Table: density and lattice parameter a for crystals of space group P6_3/mmc that contain carbon

For 15 crystals of space group P6_3/mmc that contain carbon we calculated the density and lattice parameter a with LAK in VASP, and the results are in the table below. The mean atomic mass is simply derived from the formula, so it does not depend on the calculations.

| crystal | density (g/cm³) | a (Å) | mean atomic mass (u) |
|---|---|---|---|
| Ta2InC | 12.664 | 3.17 | 122 |
| Ta2PC | 12.193 | 3.32 | 101 |
| AlW3C2 | 13.248 | 3.05 | 100 |
| TaC | 11.999 | 3.72 | 96 |
| Nb2InC | 7.916 | 3.21 | 78 |
| TiTa2AlC2 | 9.664 | 3.11 | 77 |
| Nb2PC | 6.802 | 3.33 | 57 |
| NbC | 6.344 | 3.75 | 52 |
| TiAlMo2C2 | 6.497 | 3.01 | 48 |
| TiNb2AlC2 | 5.848 | 3.13 | 47 |
| V2PC | 5.349 | 3.09 | 36 |
| Cr2AlC | 5.329 | 2.85 | 36 |
| VC | 4.845 | 3.48 | 31 |
| AlC | 2.837 | 3.48 | 19 |
| C | 3.483 | 2.52 | 12 |

- The lattice parameter a ranges from 2.52 Å for C up to 3.75 Å for NbC.
- For these crystals, knowing the mean atomic mass tells you little about the lattice parameter a.
- Down the group, the lattice parameter a moves back and forth rather than steadily: VC 3.48 Å, NbC 3.75 Å, TaC 3.72 Å.